The table lists the elastic constant C33, transverse speed of sound and effective electron mass of 9 crystals of space group R3m that contain sulfur, which I calculated with PBEsol in VASP 6.6.1.

```
crystal	C33 (GPa)	transverse speed of sound (km/s)	electron mass (mₑ)
Cd2SeS	89.71	1.8	0.074
MgCdS2	93.64	2.2	0.185
Cd4HgS5	94.72	1.8	0.072
Zn3Cd2Se2S3	118.54	2.2	0.114
Zn3HgSeS3	119.39	2.2	0.105
Zn3CdSeS3	119.68	2.4	0.136
CdZnS2	123.20	2.3	0.138
Zn3CdHgS5	130.97	2.1	0.117
ZnS	147.81	2.8	0.170
```

Crystals with a larger effective electron mass mostly have a higher transverse speed of sound as well. This does not hold for MgCdS2 and Zn3CdSeS3. With 0.185 mₑ against 0.136 mₑ, MgCdS2 has the larger effective electron mass, yet its transverse speed of sound is lower: 2.2 km/s against 2.4 km/s. At the top of the range in effective electron mass is MgCdS2 with 0.185 mₑ, at the bottom Cd4HgS5 with 0.072 mₑ. Averaged over the 3 crystals that contain mercury, the effective electron mass is 0.098 mₑ, against 0.136 mₑ for the rest.